Crystals of space group P-3m1: elastic constant C33, maximum zone-centre phonon frequency without LO shift and formation energy

For 7 crystals of space group P-3m1 we calculated the elastic constant C33, maximum zone-centre phonon frequency without LO shift and formation energy with SevenNet-0, using SevenNet 0.13.0. The results are collected in the table below.

| crystal | C33 (GPa) | max. phonon at Γ, no LO shift (cm⁻¹) | formation energy (eV/atom) |
|---|---|---|---|
| Ba2TiNbTe6 | 34.85 | 129.42 | −1.05 |
| Ba2TiNbSe6 | 61.93 | 231.24 | −1.42 |
| Ba2TiNbS6 | 94.87 | 353.49 | −1.58 |
| Fe3Co2Ni | 206.99 | 247.04 | −0.03 |
| ZnPtSi2 | 223.83 | 268.79 | −0.28 |
| Ti5NbN6 | 374.18 | 594.40 | −1.66 |
| TaMoN2 | 810.66 | 816.26 | −0.68 |

In general, the elastic constant C33 tends to be higher where the maximum zone-centre phonon frequency without LO shift is higher. Ba2TiNbS6 and Fe3Co2Ni depart from this pattern: with 353.49 cm⁻¹ against 247.04 cm⁻¹, Ba2TiNbS6 has the higher maximum zone-centre phonon frequency without LO shift, yet its elastic constant C33 of 94.87 GPa is lower than the 206.99 GPa found for Fe3Co2Ni. Values of the elastic constant C33 range from 34.85 GPa for Ba2TiNbTe6 to 810.66 GPa for TaMoN2. The elastic constant C33 diminishes with each step down the group in the series Ba2TiNbS6 94.87 GPa, Ba2TiNbSe6 61.93 GPa, Ba2TiNbTe6 34.85 GPa, in which all other elements are kept the same. Of the crystals in the table, 3 contain barium. Their mean elastic constant C33 is 63.88 GPa, whereas the remaining crystals average 403.92 GPa.

These calculations cannot establish whether every crystal considered here can actually be synthesised. Some are known only as hypothetical structures.